### Fermi velocity and density of states near the Fermi level of crystals that contain platinum

The table lists the Fermi velocity and density of states near the Fermi level of 11 crystals that contain platinum, which we calculate with LDA in FLEUR MaX-R8.1. A relaxation with r2SCAN provides the crystal structures used here.

| crystal | mean Fermi velocity (×10⁵ m/s) | DOS within 0.2 eV of the Fermi level (states/eV per atom) |
|---|---|---|
| PtPbTeSe (P4/mmm) | 9.2 | 0.4 |
| Cu2AgPt (I4/mmm) | 8.7 | 0.3 |
| CuPt2W (P4/mmm) | 5.8 | 0.5 |
| PtIrWMo (Pmm2) | 5.3 | 0.5 |
| Al2PtIr (Heusler) | 5.1 | 0.6 |
| PtTeSe (P3m1) | 4.7 | 0.3 |
| CoPtW2 (Pmm2) | 4.5 | 0.6 |
| TaPtIrW (Pmm2) | 4.2 | 0.7 |
| AlPt3 (Cu3Au type) | 3.8 | 0.7 |
| PtRu (WC type) | 3.6 | 1.4 |
| FeNiPt2 (P4/mmm) | 2.8 | 1.0 |

Crystals with a higher Fermi velocity tend to have a lower density of states near the Fermi level, although the trend is not strict. Compared with PtTeSe, CuPt2W has a higher Fermi velocity (5.8 ×10⁵ m/s against 4.7 ×10⁵ m/s) but a higher density of states near the Fermi level (0.5 states/eV per atom against 0.3 states/eV per atom), contrary to the trend.